The table reports minimum direct gap and mean nearest-neighbour distance for 6 crystals that contain germanium. These values were not measured but calculated, with PBE in VASP.

| crystal | minimum direct gap (eV) | mean nearest-neighbour distance (Å) |
|---|---|---|
| CsGeI3 (cubic perovskite) | 0.66 | 3.26 |
| HfSiGe2O6 (P4/mmm) | 1.34 | 2.01 |
| Si4Ge5Sn (Cm) | 0.52 | 2.44 |
| Ge2Sn4Te5Se (P3m1) | 0.42 | 2.98 |
| Hf2GeO6 (C2) | 4.47 | 1.84 |
| Si7Ge (P-4m2) | 0.69 | 2.38 |

Across the table, a larger mean nearest-neighbour distance mostly coincides with a smaller minimum direct gap. The tendency does not hold for CsGeI3 and Si4Ge5Sn. With a mean nearest-neighbour distance of 3.26 Å, CsGeI3 exceeds Si4Ge5Sn (2.44 Å), but its minimum direct gap, 0.66 eV, is larger than that of Si4Ge5Sn, 0.52 eV. The largest mean nearest-neighbour distance in the table is found for CsGeI3 (3.26 Å), and the smallest mean nearest-neighbour distance for Hf2GeO6 (1.84 Å).